The table lists work function and density of states near the Fermi level for 15 films that contain aluminium, calculated at the WC level with GPAW. Structures used here come from an earlier relaxation with PBEsol.

| crystal | crystal structure | film | work function (eV) | DOS within 0.2 eV of the Fermi level (states/eV per atom) |
|---|---|---|---|---|
| Al2NiRu(110) | P4/mmm | 10.5 Å | 4.869 | 0.556 |
| AlCo2Cu(001) | – | 8 Å, Al at the surface | 4.800 | 1.026 |
| Al2NiCu(110) | P4/mmm | 8.2 Å | 4.768 | 0.365 |
| AlGaRu2(110) | P4/mmm | 4.2 Å | 4.724 | 1.591 |
| TiAlRu2(110) | – | 9 Å, Al at the surface | 4.686 | 0.617 |
| Al2Cu(101) | I4/mcm | 5.6 Å | 4.479 | 0.318 |
| AlInCo4Cu2(001) | – | 8 Å, In at the surface | 4.401 | 0.976 |
| Al3Ga5Au5Sn2(110) | – | 11 Å, Sn at the surface | 4.371 | 0.357 |
| Al3Rh(111) | Cu3Au type | 13.3 Å | 4.357 | 0.288 |
| TiAl3(100) | I4/mmm | 3.8 Å | 4.248 | 1.056 |
| Al4Co3(001) | C2/m | 13.5 Å | 4.210 | 0.973 |
| ScAl(110) | CsCl type | 7.1 Å | 3.973 | 1.043 |
| LaAl3Cu(100) | I4mm | 10.6 Å | 3.936 | 0.511 |
| SrAl2Si2(11-20) | P-3m1 | 6.3 Å | 3.811 | 0.264 |
| Y2Mn2AlSb(010) | Amm2 | 7.9 Å | 3.433 | 0.847 |

AlGaRu2(110) has the highest density of states near the Fermi level in the table (1.591 states/eV per atom), and SrAl2Si2(11-20) has the lowest density of states near the Fermi level (0.264 states/eV per atom). No clear link between work function and density of states near the Fermi level appears among these crystals. Averaged over the 3 crystals that contain cobalt, the density of states near the Fermi level is 0.992 states/eV per atom, compared with 0.651 states/eV per atom for the rest. AlGaRu2(110) and TiAlRu2(110) nearly match in work function, at 4.724 eV and 4.686 eV, while their densities of states near the Fermi level of 1.591 states/eV per atom and 0.617 states/eV per atom are well apart.